I calculated the ionisation energy, electron affinity and minimum direct gap of 18 films with (001) faces with rSCAN in VASP, and the table below lists the results. Before these calculations I relaxed the structures with PBEsol.

| crystal | crystal structure | film | ionisation energy (eV) | electron affinity (eV) | minimum direct gap (eV) |
|---|---|---|---|---|---|
| Sc2SnSe2O3(001) | – | 10 Å, Se at the surface | 5.707 | 5.49 | 0.213 |
| SnTe(001) | rock salt | 15.7 Å | 4.091 | 3.82 | 0.328 |
| NaSi2(001) | P4_132 | 6.4 Å | 4.299 | 3.97 | 0.338 |
| Sb3N5(001) | Cmcm | 15.6 Å | 6.025 | 5.60 | 0.491 |
| SiGe(001) | Pmma | 22.2 Å, H-capped | 4.707 | 3.82 | 0.890 |
| TiSiO4(001) | P2_1 | 4.8 Å | 6.559 | 5.35 | 1.236 |
| RbAg2Br3(001) | – | 10 Å, Ag at the surface | 7.122 | 5.25 | 2.032 |
| TaNO(001) | P2_1/c | 10.2 Å | 7.247 | 5.12 | 2.142 |
| SrCa2O3(001) | – | 14 Å, Sr at the surface | 3.122 | 0.84 | 2.283 |
| AgCl(001) | rock salt | 10.9 Å | 5.692 | 4.09 | 2.720 |
| Li2PtF6(001) | P4_2/mnm | 18.3 Å | 7.530 | 4.68 | 2.849 |
| TiO2(001) | Pnma | 9.0 Å | 6.977 | 4.00 | 3.128 |
| Ca2MgO3(001) | – | 14 Å, Mg at the surface | 5.835 | 2.35 | 3.669 |
| Sc2SnO5(001) | – | 10 Å, O at the surface | 5.713 | 1.83 | 4.102 |
| Cs2RbBr3(001) | – | 10 Å, Cs at the surface | 5.731 | 0.85 | 4.899 |
| RbK2Br3(001) | – | 10 Å, K at the surface | 6.368 | 1.48 | 4.929 |
| RbBr(001) | – | 10 Å, Rb at the surface | 6.168 | 1.23 | 4.939 |
| LiF(001) | rock salt | 22.0 Å | 8.174 | 0.44 | 7.843 |

As a rule, a larger electron affinity goes with a smaller minimum direct gap in this table. Compare TaNO(001) with SnTe(001): the first has the larger electron affinity (5.12 eV against 3.82 eV) and still the larger minimum direct gap (2.142 eV against 0.328 eV). Li2PtF6(001) and SiGe(001) likewise break the pattern. Of the two, Li2PtF6(001) has the larger electron affinity, 4.68 eV against 3.82 eV for SiGe(001). Even so, the minimum direct gap I obtained for Li2PtF6(001), 2.849 eV, is larger than the 0.890 eV of SiGe(001). Of all entries, LiF(001) comes out with the largest minimum direct gap (7.843 eV), while Sc2SnSe2O3(001) has the smallest (0.213 eV).